Using rVV10 as implemented in the unnamed plane-wave code, we computed the formation energy, lattice parameter a, density and minimum direct gap of 6 crystals of space group P-6m2 that contain phosphorus. The table below summarizes these values.

| crystal | formation energy (eV/atom) | a (Å) | density (g/cm³) | minimum direct gap (eV) |
|---|---|---|---|---|
| ScPbPCl2 | −0.8535 | 4.254 | 3.4 | 0.9 |
| GaBP2 | 0.4312 | 3.636 | 2.8 | 0.4 |
| InBPN | 0.3726 | 3.444 | 3.9 | 0.7 |
| GaBPN | −0.0966 | 3.225 | 3.2 | 0.9 |
| BP | −0.0698 | 3.218 | 2.1 | 0.8 |
| AlBPN | −0.5369 | 3.176 | 2.1 | 0.8 |

The lattice parameter a and the density largely move together, so a larger lattice parameter a mostly comes with a higher density. The trend does not hold for ScPbPCl2 and InBPN. Although the lattice parameter a of ScPbPCl2, 4.254 Å, is larger than that of InBPN, 3.444 Å, its density is lower, at 3.4 g/cm³ against 3.9 g/cm³. With an almost equal lattice parameter a, 3.225 Å for GaBPN and 3.218 Å for BP, the two crystals still differ clearly in their density: 3.2 g/cm³ against 2.1 g/cm³. Going down the group in the series AlBPN 3.176 Å, GaBPN 3.225 Å, InBPN 3.444 Å, each replacement raises the lattice parameter a. Of all the entries, ScPbPCl2 reaches the largest lattice parameter a, 4.254 Å, whereas AlBPN shows the smallest, 3.176 Å.